# Films with (001) faces: mean nearest-neighbour distance, surface energy and work function

Below are 8 films with (001) faces. Their mean nearest-neighbour distance, surface energy and work function come from calculations with PBE in the unnamed code.

| crystal | crystal structure | film | mean nearest-neighbour distance (Å) | surface energy (J/m²) | work function (eV) |
|---|---|---|---|---|---|
| Ca2InN(001) | Cmcm | 5.0 Å | 2.4817 | 0.542 | 3.0 |
| NaTl(001) | Fd-3m | 17.3 Å | 3.3327 | 0.349 | 3.0 |
| ScN(001) | rock salt | 15.8 Å | 2.2181 | 1.174 | 3.6 |
| ZrSi2(001) | Cmcm | 3.7 Å | 2.4917 | 1.550 | 4.2 |
| HfTiSi4(001) | C2/m | 14.5 Å | 2.5104 | 1.491 | 4.2 |
| PtRu2(001) | Immm | 4.1 Å | 2.5527 | 2.946 | 4.2 |
| Cr2NiTe4(001) | C2/m | 11.9 Å | 2.6173 | 0.844 | 4.6 |
| Ni2RuSi6(001) | Immm | 11.7 Å | 2.3711 | 1.575 | 4.9 |

3 crystals in the table contain silicon. Their mean work function is 4.4 eV. The other crystals have a mean work function of 3.7 eV. The work function and the surface energy tend to rise together. A crystal with a larger work function usually has a higher surface energy too. An exception is Cr2NiTe4(001). Its work function is larger than that of ZrSi2(001), at 4.6 eV against 4.2 eV. Its surface energy is lower, though, at 0.844 J/m² against 1.550 J/m².